# Tin-doped crystals that contain arsenic: computed change in volume per atom and distance to the site's neighbours

This entry collects change in volume per atom and distance to the site's neighbours of 16 tin-doped crystals that contain arsenic, each obtained with PBE in GPAW.

```
crystal     crystal structure                                                               defect  change in volume (%)  mean distance to neighbours (Å)
GaInAs2                  P3m1                                           Sn-doped, cell of 36 atoms                 1.188                           2.7220
Ga4InAs5                  R3m                                           Sn-doped, cell of 30 atoms                 2.273                           2.6885
GaIn3As4                  R3m                                           Sn-doped, cell of 32 atoms                 0.847                           2.6829
GaIn2As3                 P3m1                                           Sn-doped, cell of 24 atoms                 1.129                           2.6789
AlGaInAs3                P3m1                                           Sn-doped, cell of 24 atoms                 3.115                           2.6977
AlGaIn2As4               Pmm2                                           Sn-doped, cell of 32 atoms                 2.395                           2.6979
AlGa3SbAs3               P3m1                                           Sn-doped, cell of 32 atoms                 1.857                           2.6890
Al4Ga3As7                 R3m                                           Sn-doped, cell of 42 atoms                 1.924                           2.6698
Al3InAs4                P-43m                                           Sn-doped, cell of 32 atoms                 1.756                           2.6642
Al5As4P                  Imm2                                           Sn-doped, cell of 30 atoms                 1.904                           2.6274
In4As3P                 P-42m  Sn-doped, +1.6% biaxial strain in the (001) plane, cell of 32 atoms                 1.513                           2.7944
AlGaSbAs                 P3m1                                           Sn-doped, cell of 36 atoms                 1.566                           2.7676
AlAs                    I-4m2  Sn-doped, +1.5% biaxial strain in the (001) plane, cell of 54 atoms                 0.512                           2.6291
B2SbAs                  P-4m2                                           Sn-doped, cell of 32 atoms                 1.543                           2.2830
Al2SbAs                   R3m                                           Sn-doped, cell of 28 atoms                 2.252                           2.8145
Ga2SbAs                  Pmm2                                           Sn-doped, cell of 24 atoms                 1.919                           2.6389
```

The table gives no sign of a systematic relation between change in volume per atom and distance to the site's neighbours. The changes in volume per atom span 0.512 % (Sn-doped AlAs) to 3.115 % (Sn-doped AlGaInAs3).